## Calculated net spin moments per atom of crystals that contain copper

For 10 crystals that contain copper, I ran r2SCAN calculations in VASP and collected the net spin moments per atom in the table below. Before these calculations, the structures had been relaxed with PBE+U. The mean atomic mass follows from the formula alone and was not computed.

```
crystal      structure  net moment per atom (μB)  mean atomic mass (u)
Ba4CrCuO6         Cmcm                      0.00                    63
Rb4MnCu3F12       Amm2                      0.18                    41
Co2CuAgF6       P2_1/m                      0.00                    40
MnCu2GeO4           Pc                      0.00                    40
Nb2MnCu2O8        C2/c                      0.23                    38
MnCu3F6            R-3                      0.10                    36
Cr9CuAg2O16      P-4m2                      0.89                    36
Mn9Zn2CuO16         C2                      0.14                    34
VMnCuO4           Cmcm                      0.00                    33
Ca2VCuF10          P-1                      0.00                    27
```

I could not find a consistent link between the net spin moment per atom and the mean atomic mass in these data.